Calculations with GAM in VASP gave the effective electron mass and mean nearest-neighbour distance of 10 crystals that contain indium, which are collected in the table.

```
crystal               electron mass (mₑ)  mean nearest-neighbour distance (Å)
Y3Sc2InN6 (P-3m1)                  0.333                                2.370
Na2InH4O4F (P4/nmm)                0.539                                1.365
Na2InH4IO4 (P4/nmm)                0.395                                1.460
GaIn6P7 (R3)                       0.085                                2.509
Sc2Ga3InN6 (P-3m1)                 0.360                                2.214
InGaZnO4 (R3m)                     0.189                                2.026
Sc2Al3InN6 (P-3m1)                 0.463                                2.140
Na2InH4BrO4 (P4/nmm)               0.428                                1.436
AlIn4P5 (I-4m2)                    0.117                                2.517
Na2InH4ClO4 (P4/nmm)               0.479                                1.418
```

In general, the mean nearest-neighbour distance is smaller where the effective electron mass is larger. Compared with InGaZnO4, Sc2Ga3InN6 has a larger effective electron mass, 0.360 mₑ against 0.189 mₑ. Its mean nearest-neighbour distance, however, is larger: 2.214 Å against 2.026 Å. Likewise, Sc2Al3InN6 has the larger effective electron mass when compared with Na2InH4IO4, with 0.463 mₑ against 0.395 mₑ. Its mean nearest-neighbour distance is nevertheless larger: 2.140 Å for Sc2Al3InN6 and 1.460 Å for Na2InH4IO4. The series Na2InH4ClO4 1.418 Å, Na2InH4BrO4 1.436 Å, Na2InH4IO4 1.460 Å replaces one element by the next heavier member of its group each time. The mean nearest-neighbour distance increases at every step. Of all entries, AlIn4P5 has the largest mean nearest-neighbour distance (2.517 Å) and Na2InH4O4F the smallest (1.365 Å).